The formation energy, band gap and mean nearest-neighbour distance of crystals that contain oxygen as calculated

Listed here are the formation energy, band gap and mean nearest-neighbour distance of 19 crystals that contain oxygen, each value calculated with r2SCAN in the unnamed plane-wave code.

| crystal | structure | formation energy (eV/atom) | band gap (eV) | mean nearest-neighbour distance (Å) |
|---|---|---|---|---|
| La3YO | Pm-3m | -1.24 | 0.000 | 2.812 |
| HfSnPb2O6 | P4/mmm | -2.14 | 2.960 | 2.210 |
| Ba2TiSnO6 | Fm-3m | -2.94 | 3.413 | 2.171 |
| Ba3IrO6 | C2/m | -2.22 | 0.517 | 2.150 |
| BaLiBiTeO6 | F-43m | -1.76 | 2.092 | 2.113 |
| La2GaAg3O6 | C2/m | -1.96 | 2.355 | 2.101 |
| ScTiO3 | Pmn2_1 | -3.41 | 0.212 | 2.065 |
| Ca2GaSbO6 | P4/mmm | -2.37 | 2.051 | 2.056 |
| Hf3NbO8 | I-42m | -3.44 | 0.000 | 2.032 |
| Sc2TaBiO8 | I-4 | -2.76 | 2.037 | 1.995 |
| InGaZnO4 | R3m | -1.88 | 1.765 | 1.981 |
| HfTiW2O8 | Cmm2 | -2.69 | 0.000 | 1.959 |
| AlGa2InO6 | P-3m1 | -2.21 | 2.889 | 1.957 |
| BaAl2O4 | P6_322 | -3.32 | 4.543 | 1.910 |
| AlWCO | P3m1 | -0.78 | 0.000 | 1.909 |
| WMo3O12 | P4 | -2.11 | 0.902 | 1.800 |
| LuAsO4 | I4_1/amd | -2.59 | 4.715 | 1.781 |
| TiSi2GeO8 | C2 | -2.72 | 4.961 | 1.645 |
| SiCO4 | P-3m1 | -1.49 | 2.383 | 1.451 |

In this table the largest mean nearest-neighbour distance belongs to La3YO, with 2.812 Å, and the smallest mean nearest-neighbour distance to SiCO4, with 1.451 Å. In these data the mean nearest-neighbour distance shows no clear dependence on the band gap. In band gap, La2GaAg3O6 and SiCO4 are almost equal, at 2.355 eV and 2.383 eV. In mean nearest-neighbour distance they are not, at 2.101 Å and 1.451 Å.